Computed mean nearest-neighbour distance, maximum zone-centre phonon frequency without LO shift, Young's modulus and density for crystals that contain niobium

Calculations with PET-MAD-S 1.6+D3(BJ) in UPET 0.3.1 supply the mean nearest-neighbour distance, maximum zone-centre phonon frequency without LO shift, Young's modulus and density of 11 crystals that contain niobium, which the following table sets side by side.

| crystal | structure | mean nearest-neighbour distance (Å) | max. phonon at Γ, no LO shift (cm⁻¹) | Young's modulus (GPa) | density (g/cm³) |
|---|---|---|---|---|---|
| ScNbF8 | Amm2 | 1.949 | 720.5 | 82.16 | 4.093 |
| NbGaF8 | Cmmm | 1.849 | 747.5 | 79.50 | 4.234 |
| Rb2TaNbS6 | Fm-3m | 2.624 | 464.4 | 120.54 | 4.622 |
| NbInF8 | Amm2 | 1.973 | 715.7 | 77.21 | 4.850 |
| Cs2TaNbS6 | Fm-3m | 2.642 | 446.1 | 130.80 | 5.194 |
| NbReMoS6 | Cm | 2.402 | 414.9 | 82.47 | 5.785 |
| Sr2NbInN4 | C2/m | 2.276 | 639.0 | 232.39 | 6.533 |
| Nb4As3P | C2 | 2.570 | 349.3 | 239.00 | 7.725 |
| Ta2Nb4AsP5 | Imm2 | 2.526 | 370.1 | 253.24 | 8.394 |
| TaNbN2 | Imm2 | 2.211 | 638.7 | 551.12 | 11.685 |
| TaNbBi2 | Imm2 | 2.850 | 237.6 | 172.61 | 12.761 |

NbGaF8 has the highest maximum zone-centre phonon frequency without LO shift in the table, 747.5 cm⁻¹, while TaNbBi2 has the lowest, 237.6 cm⁻¹. Crystals with a larger mean nearest-neighbour distance mostly have a lower maximum zone-centre phonon frequency without LO shift.

Compare Rb2TaNbS6 with NbReMoS6. The mean nearest-neighbour distance is larger for Rb2TaNbS6, 2.624 Å against 2.402 Å, and still the maximum zone-centre phonon frequency without LO shift of Rb2TaNbS6 is higher: 464.4 cm⁻¹ against 414.9 cm⁻¹. A further counterexample comes from Cs2TaNbS6 and Nb4As3P. Cs2TaNbS6 carries the larger mean nearest-neighbour distance (2.642 Å against 2.570 Å), and still its maximum zone-centre phonon frequency without LO shift comes out higher, at 446.1 cm⁻¹ compared with 349.3 cm⁻¹ for Nb4As3P.